Table of volume per atom and density, crystals of three elements

Calculations with PET-OMat-S in UPET gave volume per atom and density for 11 crystals of three elements. The results are listed below. Unlike the other values, the mean atomic mass is fixed by the formula.

| crystal | structure | volume per atom (Å³) | density (g/cm³) | mean atomic mass (u) |
|---|---|---|---|---|
| In2SeS4 | I4/m | 26.2 | 3.95 | 62.41 |
| TiGeO3 | P4mm | 13.4 | 4.17 | 33.70 |
| Ga5As2P3 | C2 | 22.0 | 4.47 | 59.14 |
| Al3BiAs2 | I-4m2 | 26.6 | 4.58 | 73.30 |
| Cd2SeS | R3m | 28.0 | 4.98 | 83.96 |
| LaTiSi2 | Pmn2_1 | 19.7 | 5.11 | 60.74 |
| HgZnTe2 | P-4m2 | 33.1 | 6.54 | 130.29 |
| Ga2InN3 | Immm | 10.9 | 7.50 | 49.38 |
| Fe4CoNi3 | P4mm | 11.3 | 8.45 | 57.30 |
| In3Au2Sb | R3m | 25.4 | 9.36 | 143.36 |
| Pd5PtGe3 | Amm2 | 15.6 | 11.21 | 105.01 |

The volume per atom is largest for HgZnTe2 (33.1 Å³) and smallest for Ga2InN3 (10.9 Å³). Sorted by mean atomic mass, the crystals show a mostly rising volume per atom. A crystal with a higher mean atomic mass usually has a larger volume per atom. In3Au2Sb and Cd2SeS break the trend. The mean atomic mass is higher for In3Au2Sb (143.36 u) than for Cd2SeS (83.96 u). The volume per atom is smaller for In3Au2Sb (25.4 Å³) than for Cd2SeS (28.0 Å³). A further exception follows. Pd5PtGe3 has a higher mean atomic mass than In2SeS4 (105.01 u against 62.41 u). Its volume per atom is smaller (15.6 Å³ against 26.2 Å³).